**Calculated volume per atom and density of states near the Fermi level for crystals of four elements**

For 10 crystals of four elements, the volume per atom and density of states near the Fermi level were calculated with LAK, using VASP 6.6.1. The results are collected in the table that follows. The mean atomic mass is included for reference. It depends only on the formula and not on any calculation.

```
crystal     structure  volume per atom (Å³)  DOS within 0.2 eV of the Fermi level (states/eV per atom)  mean atomic mass (u)
HfTi2TaSi4       Pmmm                  15.9                                                       0.51                 70.94
NbWSi3Ge           Cm                  14.6                                                       0.24                 72.27
CoPtRuSi6        Imm2                  14.3                                                       0.17                 58.18
BaSrRu2O6      P4/mmm                  13.0                                                       0.26                 52.31
LaTi2BiO6      P4/mmm                  12.8                                                       0.66                 53.96
Sr2ZrFeO6       Fm-3m                  12.5                                                       0.42                 41.83
Sr2HfFeO6       Fm-3m                  12.4                                                       0.43                 50.56
Nb3Ru2C2N3       Amm2                  11.0                                                       0.44                 54.69
HfTi3NbN5        I4mm                  10.5                                                       0.37                 48.50
Hf2Ti2VN5        R-3m                  10.4                                                       0.46                 57.37
```

The density of states near the Fermi level does not appear to follow the volume per atom in any recognisable way here. A mean density of states near the Fermi level of 0.50 states/eV per atom is found for the 4 entries that contain titanium, compared with 0.33 states/eV per atom for the rest.